# How crystals of two elements compare: effective electron mass, minimum direct gap and mean nearest-neighbour distance

This table covers 9 crystals of two elements. Its columns show the effective electron mass, minimum direct gap and mean nearest-neighbour distance. Each value is the result of a calculation with LAK, done in VASP.

```
crystal	electron mass (mₑ)	minimum direct gap (eV)	mean nearest-neighbour distance (Å)
Si3Ge5 (R3m)	0.2	1.145	2.433
Nb2O5 (Pmmn)	0.8	3.243	1.883
Si3N4 (P6_3/m)	0.5	5.587	1.733
AlP (wurtzite)	0.3	3.278	2.378
MgO (P4_2/mnm)	0.4	4.267	1.952
CaS (rock salt)	0.4	3.915	2.867
B6O (R-3m)	0.3	2.281	1.584
Ge3N4 (P6_3/m)	0.3	2.775	1.845
Y2O3 (Pbcn)	1.2	4.948	2.252
```

At the top for mean nearest-neighbour distance stands CaS, with 2.867 Å. At the bottom stands B6O, with 1.584 Å. The mean nearest-neighbour distance and the effective electron mass vary here without a clear connection.